Results for indium-doped crystals: distance to the site's neighbours and substitution energy

The table lists the distance to the site's neighbours and substitution energy of 12 indium-doped crystals, calculated with PBEsol in GPAW.

| crystal | crystal structure | defect | mean distance to neighbours (Å) | substitution energy (eV) |
|---|---|---|---|---|
| Au | hcp | In-doped, cell of 36 atoms | 2.9100 | -0.966 |
| Cu2ZnSnS4 | I-42m | In-doped, cell of 32 atoms | 2.4606 | -0.311 |
| CdSnF6 | R-3 | In-doped, cell of 32 atoms | 2.1352 | 0.193 |
| Ge7Sn | P3m1 | In-doped, cell of 32 atoms | 2.5836 | 0.215 |
| Ge5Sn3 | P3m1 | In-doped, cell of 32 atoms | 2.5940 | 0.255 |
| TlMo3Te3 | P6_3/m | In-doped, cell of 28 atoms | 3.5075 | 0.292 |
| SiGe2Sn | R3m | In-doped, cell of 28 atoms | 2.5730 | 0.331 |
| SiGeSn2 | P3m1 | In-doped, cell of 32 atoms | 2.6916 | 0.394 |
| CdGeP2 | I-42d | In-doped, cell of 32 atoms | 2.5542 | 0.611 |
| Si7Ge9 | P3m1 | In-doped, cell of 48 atoms | 2.5498 | 0.870 |
| CoGe | P2_13 | In-doped, cell of 32 atoms | 2.7038 | 1.132 |
| MoS2 | – | In-doped, sheet, cell of 36 atoms | 2.5848 | 5.474 |

The highest substitution energy belongs to In-doped MoS2 (5.474 eV), the lowest to In-doped Au (-0.966 eV). Across these crystals, the substitution energy does not follow the distance to the site's neighbours in any evident way. The distance to the site's neighbours of In-doped Si7Ge9, 2.5498 Å, is close to that of In-doped MoS2, 2.5848 Å. Their substitution energies, 0.870 eV and 5.474 eV, are not.

Each defect is neutral. The reference for exchanged atoms is the corresponding pure element.